# Computed phonon-limited resistivity at 300 K and shear modulus for crystals of space group P-6

I computed the phonon-limited resistivity at 300 K and shear modulus for 9 crystals of space group P-6 with PBEsol, using the unnamed plane-wave code, and collect the results in the following table.

```json
[
  {"crystal": "TaNbN2", "resistivity from phonons at 300 K (μΩ cm)": 16.34, "shear modulus (GPa)": 188},
  {"crystal": "Ta2VN3", "resistivity from phonons at 300 K (μΩ cm)": 17.93, "shear modulus (GPa)": 179},
  {"crystal": "TaVMoP3", "resistivity from phonons at 300 K (μΩ cm)": 20.08, "shear modulus (GPa)": 135},
  {"crystal": "TaNbVN3", "resistivity from phonons at 300 K (μΩ cm)": 22.34, "shear modulus (GPa)": 175},
  {"crystal": "TiTaVN3", "resistivity from phonons at 300 K (μΩ cm)": 26.42, "shear modulus (GPa)": 166},
  {"crystal": "Ta2MoN3", "resistivity from phonons at 300 K (μΩ cm)": 40.88, "shear modulus (GPa)": 140},
  {"crystal": "HfTaVN3", "resistivity from phonons at 300 K (μΩ cm)": 43.43, "shear modulus (GPa)": 157},
  {"crystal": "ZrTaVN3", "resistivity from phonons at 300 K (μΩ cm)": 43.64, "shear modulus (GPa)": 153},
  {"crystal": "TaMoC2", "resistivity from phonons at 300 K (μΩ cm)": 76.62, "shear modulus (GPa)": 131}
]
```

In most cases, the crystal with the higher phonon-limited resistivity at 300 K has the lower shear modulus. The tendency does not hold for HfTaVN3 and TaVMoP3: although the phonon-limited resistivity at 300 K of HfTaVN3 (43.43 μΩ cm) is higher than that of TaVMoP3 (20.08 μΩ cm), the shear modulus of HfTaVN3 (157 GPa) is higher than that of TaVMoP3 (135 GPa). In the series TiTaVN3 166 GPa, ZrTaVN3 153 GPa, HfTaVN3 157 GPa, one element moves down its group, but the shear modulus does not change in one direction.